# Calculated Debye temperature, elastic constant C13 and bulk modulus across crystals that contain lead

This table covers 13 crystals that contain lead. Its columns show the Debye temperature, elastic constant C13 and bulk modulus. Each value is the result of a calculation with MACE-MPA-0, done in MACE.

```
crystal     structure  elastic Debye temperature (K)  C13 (GPa)  bulk modulus (GPa)
TiAl2PbO6      P4/mmm                          549.8        106               169.0
BaSn2PbO6      P4/mmm                          432.0         82               137.0
Ba3Zr2PbO9      P-3m1                          434.6         88               132.4
MnCo3Si3Pb         R3                          361.4         69               113.7
HfNbPb2O6        I4mm                          267.7         78               111.2
Mn2CdFe4Pb       R-3m                          231.8         60               109.8
CuPbO2         P4/mmm                          282.9         63               103.4
Ba4PbO5          I4/m                          273.6         43                69.1
Si3Pb           P-4m2                          246.1         47                56.6
CdPb2Se3        P-3m1                          170.2         37                48.1
Pb2SeS           R-3m                          187.2         37                46.3
MgHgPb2As4        I-4                          129.3         40                43.6
SiSn2Pb7          R3m                           98.5         24                30.2
```

As a rule, the bulk modulus goes up with the Debye temperature. It is a tendency, not a law. CuPbO2 and HfNbPb2O6 go against the trend. The Debye temperature is 282.9 K for CuPbO2 and 267.7 K for HfNbPb2O6. But the bulk modulus is 103.4 GPa for CuPbO2 and 111.2 GPa for HfNbPb2O6, so it is lower for CuPbO2. The Debye temperature ranges from 98.5 K for SiSn2Pb7 up to 549.8 K for TiAl2PbO6. The 6 crystals that contain oxygen have a mean Debye temperature of 373.4 K. The others average 203.5 K.